Crystals of space group C2/m and their formation energy, bulk modulus and volume per atom

This table holds calculated values for 10 crystals of space group C2/m. It gives their formation energy, bulk modulus and volume per atom. SevenNet-0 in SevenNet 0.13.0 was used. The calculations do not give the mean atomic mass. The formula does.

\begin{tabular}{lrrrr}
\hline
crystal & formation energy (eV/atom) & mean atomic mass (u) & bulk modulus (GPa) & volume per atom (Å³) \\
\hline
Mg2Sb2O7 & -1.852 & 37 & 82.7 & 14.271 \\
La2YAlO6 & -3.352 & 49 & 145.1 & 13.412 \\
LaTiFe4Si4 & -0.581 & 52 & 161.8 & 14.450 \\
LaZrFe4Si4 & -0.663 & 57 & 155.2 & 14.872 \\
LaGdCu2O4 & -2.367 & 61 & 104.8 & 17.306 \\
Zr2Hf2NbN5 & -1.620 & 70 & 289.9 & 11.842 \\
Ti2V2WMo & -0.106 & 80 & 166.8 & 16.142 \\
Zr2V2WMo & -0.143 & 94 & 169.3 & 17.650 \\
Hf2Ta3C5 & -0.825 & 96 & 302.7 & 11.673 \\
Hf2V2WMo & -0.184 & 123 & 174.7 & 17.398 \\
\hline
\end{tabular}

The bulk modulus ranges from 82.7 GPa for Mg2Sb2O7 to 302.7 GPa for Hf2Ta3C5. Crystals with a higher mean atomic mass mostly have a higher bulk modulus. One exception is LaGdCu2O4. It has a higher mean atomic mass than LaTiFe4Si4 (61 u against 52 u), but a lower bulk modulus (104.8 GPa against 161.8 GPa). Some of these crystals exist only on paper. Calculations of this kind do not show which ones can be made.